Calculated outward shift of the neighbours, defect formation energy and maximum shift of a host atom for 12 point defects in crystals that contain platinum are given in the table. The calculations used r2SCAN as implemented in VASP 6.6.1.

```
crystal     crystal structure                                               defect  mean outward shift of neighbours (Å)  defect formation energy (eV)  max. shift of a host atom (Å)
LiMg2Pt               Heusler                         Mg vacancy, cell of 31 atoms                                 -0.45                         1.265                           0.95
ScTaGa2Pt2             Pmc2_1                  Ga-on-Sc antisite, cell of 24 atoms                                 -0.04                         2.851                           0.41
Cu2Pt                  I4/mmm                  Pt-on-Cu antisite, cell of 27 atoms                                  0.00                        -0.191                           0.27
CaScPt4                 F-43m                  Pt-on-Sc antisite, cell of 24 atoms                                 -0.02                         2.476                           0.21
HfPtSi2                Pmn2_1                         Pt vacancy, cell of 31 atoms                                 -0.04                         2.000                           0.15
Al8CuPtW2              P4/mmm  W vacancy (next to 8 Al and 2 Pt), cell of 23 atoms                                 -0.04                         2.532                           0.13
TiPt7Si8                   Pm    Ti-on-Pt antisite (site 3 of 7), cell of 32 atoms                                  0.00                         0.369                           0.13
NaPt2             cubic Laves                         Pt vacancy, cell of 23 atoms                                  0.05                         1.852                           0.10
Nb3Pt                   Pm-3n                         Nb vacancy, cell of 31 atoms                                 -0.03                         2.272                           0.10
Al6CuPt                P4/mmm                  Al-on-Pt antisite, cell of 32 atoms                                  0.01                         2.171                           0.09
Al6CuPt2                P-3m1                         Cu vacancy, cell of 35 atoms                                 -0.01                         1.711                           0.03
PdPt3S4                  Fmmm    Pd-on-Pt antisite (site 2 of 2), cell of 24 atoms                                  0.01                         0.135                           0.01
```

The Mg vacancy in LiMg2Pt shows the smallest outward shift of the neighbours (-0.45 Å), and the Pt vacancy in NaPt2 the largest (0.05 Å). Crystals with a larger maximum shift of a host atom tend to have a smaller outward shift of the neighbours, although the trend is not strict.

This does not hold for the Pt-on-Cu antisite in Cu2Pt and the W vacancy in Al8CuPtW2. Although the maximum shift of a host atom of the Pt-on-Cu antisite in Cu2Pt is larger (0.27 Å compared with 0.13 Å), its outward shift of the neighbours is larger (0.00 Å compared with -0.04 Å). Likewise, the Pt vacancy in NaPt2 has a larger maximum shift of a host atom than the Cu vacancy in Al6CuPt2 (0.10 Å compared with 0.03 Å), while the outward shift of the neighbours of the Pt vacancy in NaPt2, 0.05 Å, is larger than the -0.01 Å found for the Cu vacancy in Al6CuPt2.